Volume per atom, minimum direct gap, lattice parameter c and formation energy of crystals of space group R32 that contain oxygen

The table below lists volume per atom, minimum direct gap, lattice parameter c and formation energy for 8 crystals of space group R32 that contain oxygen, all calculated with LDA in the unnamed code.

```
crystal	volume per atom (Å³)	minimum direct gap (eV)	c (Å)	formation energy (eV/atom)
MgHfAl2O6	9.09	3.9	12.3007	-3.34
MgZrAl2O6	9.12	3.8	12.3330	-3.35
MgAl2SnO6	9.28	1.7	12.5806	-2.77
BaTiAl2O6	10.32	1.7	13.1022	-3.07
BaHfAl2O6	10.40	3.3	12.9218	-3.27
BaZrAl2O6	10.43	3.1	12.9315	-3.29
SrSc2TiO6	11.95	2.3	13.7962	-3.43
SrSc2ZrO6	12.06	3.1	13.4814	-3.59
```

For MgHfAl2O6 the volume per atom is 9.09 Å³, the smallest in the set, whereas SrSc2ZrO6 reaches 12.06 Å³, the largest. There is a tendency for volume per atom and lattice parameter c to rise together: where the volume per atom is larger, the lattice parameter c is usually larger too. Compare BaHfAl2O6 with BaTiAl2O6: BaHfAl2O6 has the larger volume per atom, 10.40 Å³ against 10.32 Å³, while its lattice parameter c of 12.9218 Å is smaller than the 13.1022 Å of BaTiAl2O6. In the series BaTiAl2O6 10.32 Å³, BaZrAl2O6 10.43 Å³, BaHfAl2O6 10.40 Å³, the volume per atom neither rises nor falls steadily down the group. Splitting the table, the 3 crystals that contain magnesium average 9.16 Å³ in volume per atom, and the others 11.03 Å³.